### Computed mean nearest-neighbour distance and density for crystals that contain germanium

The following table summarizes the mean nearest-neighbour distance and density of 9 crystals that contain germanium, as calculated with LAMMPS 22 Jul 2025 at the rigid-ion Morse level.

```
crystal           mean nearest-neighbour distance (Å)  density (g/cm³)
GeSn3O8 (P-4m2)                                1.9604              6.2
ZrTi2GeO8 (Cmmm)                               1.9466              5.0
GeSnO4 (Imm2)                                  1.9235              6.6
GeSnO4 (Pmma)                                  1.9191              6.0
Mg2SiGeO6 (C2/m)                               1.8945              4.5
SiGe2SnO8 (Pmm2)                               1.8679              5.9
GeO2 (I4_1/amd)                                1.8553              5.7
Mg2GeO4 (P-3m1)                                1.8223              3.9
TiGe2O6 (C2/c)                                 1.7313              4.1
```

Of all entries, GeSn3O8 shows the largest mean nearest-neighbour distance (1.9604 Å) and TiGe2O6 the smallest (1.7313 Å). On the whole, crystals with a higher density are found to have a larger mean nearest-neighbour distance. A deviation is observed for GeSnO4 (Pmma) compared with ZrTi2GeO8. Its density is higher (6.0 g/cm³ against 5.0 g/cm³), but its mean nearest-neighbour distance (1.9191 Å) is smaller than that of ZrTi2GeO8 (1.9466 Å).